Here are 6 point defects in crystals that contain niobium. Their change in volume per atom, distance to the site's neighbours, substitution energy and maximum gap near the Fermi level were calculated with PBEsol in VASP.

| crystal | crystal structure | defect | change in volume (%) | mean distance to neighbours (Å) | substitution energy (eV) | max. gap near the Fermi level (eV) |
|---|---|---|---|---|---|---|
| La2TaNbO8 | C2 | As-doped, cell of 24 atoms | 8.36 | 2.532 | 7.3 | 1.2 |
| NbCu3Se4 | P-42m | Ta-doped, −3% biaxial strain in the (001) plane, cell of 32 atoms | 0.07 | 2.633 | 0.1 | 1.2 |
| LiNbO2 | P6_3/mmc | Na-doped, cell of 32 atoms | 2.23 | 2.202 | 1.0 | 1.7 |
| NbAsO5 | P4/nmm | Si-doped, cell of 28 atoms | -1.32 | 1.634 | -3.1 | 3.3 |
| LiNb3O8 | Cmcm | Pb-doped, cell of 48 atoms | -0.95 | 2.306 | 2.3 | 2.4 |
| NbAlO4 | C2/m | Ta-doped, cell of 36 atoms | 0.08 | 2.009 | -0.5 | 3.6 |

Ta-doped NbCu3Se4 has the largest distance to the site's neighbours (2.633 Å), Si-doped NbAsO5 the smallest (1.634 Å). A larger maximum gap near the Fermi level usually goes with a smaller distance to the site's neighbours. Pb-doped LiNb3O8 and Na-doped LiNbO2 go against this: Pb-doped LiNb3O8 has the larger maximum gap near the Fermi level (2.4 eV vs 1.7 eV), yet its distance to the site's neighbours is larger (2.306 Å vs 2.202 Å). All defects are in the neutral state, with energies referenced to the pure elements as the source and sink of atoms.